## Point defects in crystals that contain oxygen, calculated defect formation energy, maximum shift of a host atom and outward shift of the neighbours

The table lists the defect formation energy, maximum shift of a host atom and outward shift of the neighbours of 11 point defects in crystals that contain oxygen, calculated with PBEsol in VASP 6.6.1.

| crystal | crystal structure | defect | defect formation energy (eV) | max. shift of a host atom (Å) | mean outward shift of neighbours (Å) |
|---|---|---|---|---|---|
| W3MoO12 | P4 | Mo-on-W antisite (site 3 of 3), cell of 32 atoms | 0.79 | 0.015 | -0.01 |
| NaLiAl2O4 | C2/m | O vacancy (6-fold site), cell of 31 atoms | 6.86 | 0.105 | 0.01 |
| LiNbO2 | P6_3/mmc | Nb vacancy, cell of 31 atoms | 3.92 | 0.108 | 0.05 |
| InGaZnO4 | R3m | O vacancy (next to 3 Ga), cell of 27 atoms | 4.31 | 0.109 | -0.09 |
| SiGeO4 | Cmmm | Ge vacancy, cell of 23 atoms | 10.92 | 0.135 | 0.07 |
| Ga3InO6 | R3 | In-on-Ga antisite (site 2 of 3), cell of 40 atoms | 1.01 | 0.155 | 0.11 |
| NaSbO3 | R-3 | Na vacancy, cell of 39 atoms | 5.32 | 0.164 | 0.04 |
| LaAl2BiO6 | I-42m | La vacancy, cell of 39 atoms | 12.59 | 0.172 | 0.10 |
| MgZn3O4 | P3m1 | Mg vacancy, −2% biaxial strain in the (0001) plane, cell of 31 atoms | 8.14 | 0.189 | 0.17 |
| Sc2ZnSiO6 | P2_1/c | Si vacancy, cell of 39 atoms | 13.09 | 0.277 | 0.17 |
| HfTi3O8 | Cmmm | O vacancy (site 2 of 3), cell of 23 atoms | 5.19 | 0.455 | 0.35 |

The outward shift of the neighbours is largest for the O vacancy in HfTi3O8, at 0.35 Å, and smallest for the O vacancy in InGaZnO4, at -0.09 Å. A larger outward shift of the neighbours tends to accompany a larger maximum shift of a host atom, though not in every case. Contrary to this tendency, the maximum shift of a host atom of the O vacancy in NaLiAl2O4 (0.105 Å) is smaller than that of the O vacancy in InGaZnO4 (0.109 Å), even though the outward shift of the neighbours of the O vacancy in NaLiAl2O4 (0.01 Å) is larger than that of the O vacancy in InGaZnO4 (-0.09 Å). Another exception concerns the Ge vacancy in SiGeO4 and the Na vacancy in NaSbO3. The outward shift of the neighbours of the Ge vacancy in SiGeO4, 0.07 Å, is larger than that of the Na vacancy in NaSbO3, 0.04 Å, yet the maximum shift of a host atom of the Ge vacancy in SiGeO4, 0.135 Å, is smaller than that of the Na vacancy in NaSbO3, 0.164 Å. All defects are neutral, and their energies refer to atoms exchanged with the pure elements.